The table below gives the mean nearest-neighbour distance, density and band gap of 9 crystals of three elements. All values were calculated with LAK in VASP.

| crystal | mean nearest-neighbour distance (Å) | density (g/cm³) | band gap (eV) |
|---|---|---|---|
| AlBO3 (R-3c) | 1.49 | 3.56 | 7.117 |
| MgCr2S4 (spinel) | 2.44 | 3.14 | 1.864 |
| Sr2NCl (R-3m) | 2.76 | 3.98 | 2.225 |
| KTaSe3 (cubic perovskite) | 2.78 | 5.61 | 0.000 |
| TaNbAs2 (Imm2) | 2.64 | 9.74 | 0.000 |
| Hf3Ti2N5 (I4/mmm) | 2.20 | 10.51 | 0.000 |
| Si2GeN4 (P2_1/m) | 1.75 | 3.92 | 4.432 |
| Si3SnO8 (C2/m) | 1.81 | 5.16 | 4.496 |
| Ta5NbN6 (P-6) | 2.10 | 12.72 | 0.000 |

If one sorts the crystals by band gap, the density mostly moves the other way: a larger band gap tends to come with a lower density. Compare Si3SnO8 with MgCr2S4. The band gap of Si3SnO8 is larger (4.496 eV against 1.864 eV), while its density is higher (5.16 g/cm³ against 3.14 g/cm³), contrary to the tendency. Averaged over the 3 crystals that contain tantalum, the band gap is 0.000 eV. The remaining crystals give a mean of 3.356 eV.